Films with (111) faces: mean nearest-neighbour distance and surface energy

Below are CHGNet 0.3.0 results for 13 films with (111) faces. The calculations were run in the chgnet package and give the mean nearest-neighbour distance and surface energy of each crystal.

| crystal | crystal structure | film | mean nearest-neighbour distance (Å) | surface energy (J/m²) |
|---|---|---|---|---|
| K2S(111) | antifluorite | 17.2 Å | 3.2375 | 0.10 |
| Au(111) | fcc | 9.6 Å | 2.8785 | 0.36 |
| Ti(111) | fcc | 19.0 Å | 2.8310 | 0.61 |
| FePd3(111) | Cu3Au type | 11.0 Å | 2.6498 | 0.85 |
| VPt3(111) | Cu3Au type | 6.7 Å | 2.6941 | 0.88 |
| Ni3Sn(111) | Cu3Au type | 8.5 Å | 2.5319 | 1.02 |
| Fe3Ni(111) | Cu3Au type | 4.1 Å | 2.5185 | 1.19 |
| Co(111) | fcc | 4.0 Å | 2.3972 | 1.37 |
| Ir(111) | fcc | 13.3 Å | 2.7005 | 1.64 |
| Ni(111) | fcc | 16.0 Å | 2.4686 | 1.72 |
| Fe(111) | bcc | 4.9 Å | 2.3664 | 1.84 |
| Mo(111) | bcc | 7.3 Å | 2.5863 | 2.42 |
| W(111) | bcc | 4.6 Å | 2.5929 | 3.00 |

The surface energy generally decreases with increasing mean nearest-neighbour distance. This holds for most, though not necessarily all, of the crystals. An example against the trend is W(111). Its mean nearest-neighbour distance of 2.5929 Å exceeds the 2.3972 Å of Co(111). Its surface energy of 3.00 J/m² is nonetheless higher than that of Co(111), which is 1.37 J/m². The surface energy of W(111) is the highest in this set, at 3.00 J/m². At the other end, K2S(111) has a surface energy of 0.10 J/m².